# On the density and volume per atom of crystals that contain lanthanum

What follows is a table of 15 crystals that contain lanthanum together with their density and volume per atom. The values are not measured but calculated, using PET-OMAD-S as implemented in UPET 0.3.1. The column of mean atomic masses is derived from the formulae and does not depend on the calculations.

```
crystal       structure  density (g/cm³)  mean atomic mass (u)  volume per atom (Å³)
BaLaCd4           F-43m             7.53                120.98                26.682
La3ScSi4Ge4        C222             5.66                 72.05                21.122
KLaTi2O6           Amm2             5.12                 36.97                11.980
LiLaW2O8            I-4             6.57                 53.46                13.508
Li2La2Ti3O10     I4/mmm             5.08                 35.02                11.443
La5Sb3         P6_3/mcm             6.92                132.48                31.791
La3BePS4          P-43m             4.34                 65.00                24.853
La4Sb3P           Pm-3m             6.11                118.99                32.317
LaAl2BO6            R32             4.88                 29.97                10.187
LaPd2Si2         I4/mmm             7.65                 81.58                17.711
La3ScAs4          Pm-3m             5.86                 95.17                26.988
K2Sr3La2O7         Immm             4.78                 52.20                18.131
RbSrLaTeO6        F-43m             5.52                 53.56                16.113
CaLa             P4/mmm             3.95                 89.49                37.593
Cs2LiLaCl6        Fm-3m             3.49                 62.44                29.738
```

The mean atomic mass broadly follows the volume per atom, so that crystals whose volume per atom is larger tend to have a mean atomic mass that is higher too. Compare CaLa and BaLaCd4. Although the volume per atom of CaLa is larger (37.593 Å³ against 26.682 Å³), its mean atomic mass (89.49 u) is lower than the 120.98 u of BaLaCd4.